Using the unnamed code with PBEsol, we calculated the volume per atom and effective hole mass of 13 crystals that contain gallium. Here are the numbers. The mean atomic mass needs no calculation of this kind, since the formula fixes it.

```
crystal              volume per atom (Å³)  mean atomic mass (u)  hole mass (mₑ)
Sc4AlGa2InN8 (P2/m)                  10.7                 35.82            0.27
GaInO3 (Cm)                          12.0                 46.51            1.89
AlGa3InN5 (R3m)                      12.0                 42.10            0.47
ScGaCu2S4 (I-42m)                    19.2                 46.25            1.12
AlGa5P6 (Cm)                         20.2                 46.79            0.23
ScAl2Ga3P6 (P3m1)                    21.1                 41.16            0.40
Al2Ga4As3P3 (Pm)                     21.4                 54.21            0.17
Al3Ga2InAs5P (Cm)                    23.1                 61.73            0.20
Al2Ga2SbAs2P (Cm)                    23.5                 62.00            0.16
Al3GaSbAs2P (Cm)                     23.6                 56.66            0.19
AlGaIn4As4P2 (P1)                    25.3                 76.47            0.07
GaCuTe2 (I-42d)                      26.8                 97.12            0.11
LiGaTe2 (I-42d)                      29.3                 82.97            0.32
```

As a rule of thumb for this table, the larger the effective hole mass, the lower the mean atomic mass, although the trend is not strict. For LiGaTe2 against Al2Ga4As3P3 it works the other way: the larger effective hole mass belongs to LiGaTe2 (0.32 mₑ against 0.17 mₑ), but the mean atomic mass of LiGaTe2 is higher (82.97 u against 54.21 u). The mean effective hole mass is 0.24 mₑ for the group of 9 crystals that contain aluminium, against 0.86 mₑ outside that group.